Worked example with point defects in crystals that contain germanium and their distance to the site's neighbours and maximum gap near the Fermi level

Each row of the table below is one of 13 point defects in crystals that contain germanium. The columns give the distance to the site's neighbours and maximum gap near the Fermi level, which we calculated with PBEsol in the unnamed code.

```
crystal     crystal structure                                              defect  mean distance to neighbours (Å)  max. gap near the Fermi level (eV)
ZrHfGe2O8                 I-4                          Ga-doped, cell of 24 atoms                           1.8584                                 4.0
Si3Ge3N8                   Pm                                            16.7% Al                           1.8374                                 3.3
Si2GeN4                    Pm                           O-doped, cell of 28 atoms                           1.8266                                 3.0
Ge2SnO6                    C2                          Ta-doped, cell of 36 atoms                           1.8489                                 2.6
Ge2N2O                 Cmc2_1                                             6.25% P                           2.2605                                 2.5
GeS2                     Fdd2                          Sn-doped, cell of 36 atoms                           2.4180                                 2.3
SiGe2SnO8                Cmm2                                            12.5% Ga                           1.9745                                 1.8
CaGe2O5                   P-1                                              10% Se                           2.3803                                 1.8
SiGeSn2O8                Cmm2                          Nb-doped, cell of 48 atoms                           2.0289                                 1.7
Ti2Pt2SiGe              P-4m2  12.5% Ta, −0.75% biaxial strain in the (001) plane                           2.5285                                 0.9
MgGeAs2                 I-42d                          Cu-doped, cell of 40 atoms                           2.3330                                 0.6
GeSb2Te4                    –                   Si-doped, sheet, cell of 28 atoms                           2.9050                                 0.5
Si7Ge3                   Imm2                                            16.7% As                           2.4465                                 0.3
```

The largest maximum gap near the Fermi level in the table belonged to Ga-doped ZrHfGe2O8, with 4.0 eV, and the smallest to Si7Ge3 with 16.7% As, with 0.3 eV. Next we compared the distance to the site's neighbours with the maximum gap near the Fermi level. Crystals with a larger distance to the site's neighbours mostly had a smaller maximum gap near the Fermi level, though not in every case. The trend did not hold for every pair. Sn-doped GeS2 had the larger distance to the site's neighbours (2.4180 Å against 2.0289 Å), yet its maximum gap near the Fermi level (2.3 eV) was larger than that of Nb-doped SiGeSn2O8 (1.7 eV). A close look at Sn-doped GeS2 and Si7Ge3 with 16.7% As was useful. Their distance to the site's neighbours was almost equal, 2.4180 Å and 2.4465 Å, yet the maximum gap near the Fermi level was 2.3 eV for Sn-doped GeS2 and 0.3 eV for Si7Ge3 with 16.7% As.